**Calculated volume per atom and density of crystals of space group Imma**

The table lists the volume per atom and density of 9 crystals of space group Imma, which we calculate with PBE in VASP. We take the mean atomic mass from the formula, not from the calculations.

\begin{tabular}{lrrr}
\hline
crystal & volume per atom (Å³) & mean atomic mass (u) & density (g/cm³) \\
\hline
CaMg & 31.9 & 32.19 & 1.675 \\
CaCeZr2O7 & 13.7 & 43.15 & 5.234 \\
HfNbC2 & 11.8 & 73.85 & 10.351 \\
MoSnSe4 & 26.8 & 88.42 & 5.487 \\
LaGaSe3 & 25.8 & 89.11 & 5.746 \\
SrSnSe2 & 29.9 & 91.07 & 5.065 \\
ScPdIr & 17.1 & 114.53 & 11.111 \\
Sn & 28.4 & 118.71 & 6.949 \\
HfVW & 17.3 & 137.76 & 13.218 \\
\hline
\end{tabular}

The mean atomic mass tends to rise with the density: where the density is higher, the mean atomic mass is mostly higher too. The tendency does not hold for HfNbC2 and SrSnSe2. Although HfNbC2 has the higher density of the two, 10.351 g/cm³ against 5.065 g/cm³, its mean atomic mass of 73.85 u is lower than the 91.07 u of SrSnSe2. Although the atoms of SrSnSe2 are heavier, it is the less dense of the two because they take up more room, with a volume per atom of 29.9 Å³ against 11.8 Å³ for HfNbC2. CaMg gives the lowest density we find in this table, 1.675 g/cm³, while HfVW gives the highest density, 13.218 g/cm³. Volumes from PBE tend to be slightly larger than measured ones, which makes densities slightly too low.